For 8 crystals of space group I-42m that contain sulfur, the lattice parameter a and band gap were computed with PBEsol, using VASP 6.6.1. The results are given in the table.

| crystal | a (Å) | band gap (eV) |
|---|---|---|
| K2CdSiS4 | 5.5228 | 1.49 |
| Zr2HfTiS8 | 6.1230 | 0.61 |
| TiCu2HgS4 | 5.4252 | 0.32 |
| Cu3BiS4 | 5.4234 | 0.00 |
| Li2GePbS4 | 6.4984 | 2.16 |
| MgCu2SnS4 | 5.4926 | 0.30 |
| SrFePb2S6 | 6.9213 | 0.00 |
| TiCu4S4 | 5.3584 | 1.41 |

In this table there is no clear relation between the band gap and the lattice parameter a. Of the crystals in the table, 4 contain copper. Their mean lattice parameter a is 5.4249 Å, while the others average 6.2664 Å.